We calculated lattice parameter a and formation energy for 6 crystals of space group Fmm2 that contain oxygen with r2SCAN, using the unnamed code. The table gives the results.

| crystal | a (Å) | formation energy (eV/atom) |
|---|---|---|
| La3Lu3Ga2O10 | 8.9751 | -2.9951 |
| La3Eu3Ga2O10 | 9.3634 | -2.9137 |
| Zr2HfSnS2O6 | 7.2813 | -2.7076 |
| Zr2HfSnSe2O6 | 7.2797 | -2.6346 |
| Zr2HfSnTe2O6 | 6.8051 | -2.4664 |
| Zn2AlAgS2O2 | 7.2003 | -1.3204 |

Where the formation energy is higher, the lattice parameter a is mostly smaller. La3Eu3Ga2O10 departs from this. Its formation energy is higher than that of La3Lu3Ga2O10 (-2.9137 eV/atom against -2.9951 eV/atom), yet its lattice parameter a is larger (9.3634 Å against 8.9751 Å).

Of the crystals listed, La3Eu3Ga2O10 has the largest lattice parameter a (9.3634 Å) and Zr2HfSnTe2O6 the smallest lattice parameter a (6.8051 Å). Averaged over the 3 crystals that contain zirconium, the lattice parameter a is 7.1220 Å. For the rest it is 8.5129 Å.